### Calculated Young's modulus, Grüneisen parameter and elastic constant C12, crystals that contain indium

Calculations with PET-OMAD-S in UPET gave the Young's modulus, Grüneisen parameter and elastic constant C12 of 9 crystals that contain indium, which are listed in the table.

```
crystal,structure,Young's modulus (GPa),Grüneisen parameter at 300 K,C12 (GPa)
InSb,wurtzite,50,-0.12,34.06
AlIn3P4,P3m1,83,0.63,51.31
AlIn3Sb4,I-42m,56,0.65,33.14
AlGaIn2N4,P-42m,196,0.68,129.48
Ti3InN4,Pm-3m,347,1.22,143.21
LiInSi,half-Heusler,82,1.44,32.38
Li2MgIn,Heusler,52,1.45,26.73
Cs2InAgCl6,Fm-3m,32,1.86,22.70
HfInAu2,Heusler,75,2.59,131.69
```

Of all entries, Ti3InN4 had the highest Young's modulus, at 347 GPa, and Cs2InAgCl6 the lowest, at 32 GPa. In most pairs of crystals, the one with the higher Young's modulus also had the higher elastic constant C12. An example that did not follow was AlIn3P4 against HfInAu2. The Young's modulus was 83 GPa for AlIn3P4 and 75 GPa for HfInAu2, yet the elastic constant C12 of AlIn3P4 (51.31 GPa) was lower than that of HfInAu2 (131.69 GPa).